## Status of the Young's modulus and density calculations for crystals of space group Cmmm

So far I have finished 14 crystals of space group Cmmm. The table shows their Young's modulus and density, all calculated with PET-OMat-S in UPET.

```
crystal    Young's modulus (GPa)  density (g/cm³)
FeCoNi2                    221.8             8.74
Nb3MoO8                    207.3             5.60
TaNb2Ru9                   300.6            11.92
Co3RuSi8                   153.3             5.12
NbWSi4                     332.6             7.57
BaNi3O4                    105.4             5.24
ZrHfNb2N4                  289.7             9.26
ThFeB4                     393.2             8.81
Y2AlGaPd8                  120.3             8.77
SrEuAl8                     65.7             3.47
LaIn2Ni                     70.4             7.37
Ni9PdPt2                   226.0            11.74
SrNi2O3                    125.6             5.23
TaW3                       286.9            18.32
```

On the whole, a higher density is mostly found in the crystals whose Young's modulus is higher. I note an exception in Co3RuSi8 compared with LaIn2Ni: its Young's modulus is higher (153.3 GPa versus 70.4 GPa), while its density is lower (5.12 g/cm³ versus 7.37 g/cm³). Among the crystals that contain oxygen, 3 in all, the density averages 5.36 g/cm³, against 9.19 g/cm³ for the others.